## Surface energy and mean nearest-neighbour distance for a set of films with (010) faces

Listed here are 6 films with (010) faces with their surface energy and mean nearest-neighbour distance, all calculated at the HSE06 level using the unnamed plane-wave code.

| crystal | crystal structure | film | surface energy (J/m²) | mean nearest-neighbour distance (Å) |
|---|---|---|---|---|
| Ag2SnTe2Se(010) | Cmc2_1 | 6.7 Å | 0.108 | 2.68 |
| Mg2Cd3Te3Se2(010) | Cm | 8.9 Å | 0.300 | 2.64 |
| YS2(010) | C2/m | 6.4 Å | 0.749 | 2.47 |
| Ag2GeTeS2(010) | Imm2 | 5.9 Å | 0.202 | 2.36 |
| IrGeP(010) | Pmn2_1 | 10.8 Å | 2.372 | 2.32 |
| Li2O(010) | Pnma | 6.2 Å | 0.777 | 1.85 |

- In most cases a crystal with a higher surface energy has a smaller mean nearest-neighbour distance.
- The tendency does not hold for Mg2Cd3Te3Se2(010) against Ag2GeTeS2(010): the surface energy is higher for Mg2Cd3Te3Se2(010) (0.300 J/m² against 0.202 J/m²), whereas its mean nearest-neighbour distance is larger (2.64 Å against 2.36 Å).
- At the top end, Ag2SnTe2Se(010) reaches a mean nearest-neighbour distance of 2.68 Å, and at the bottom end Li2O(010) has 1.85 Å.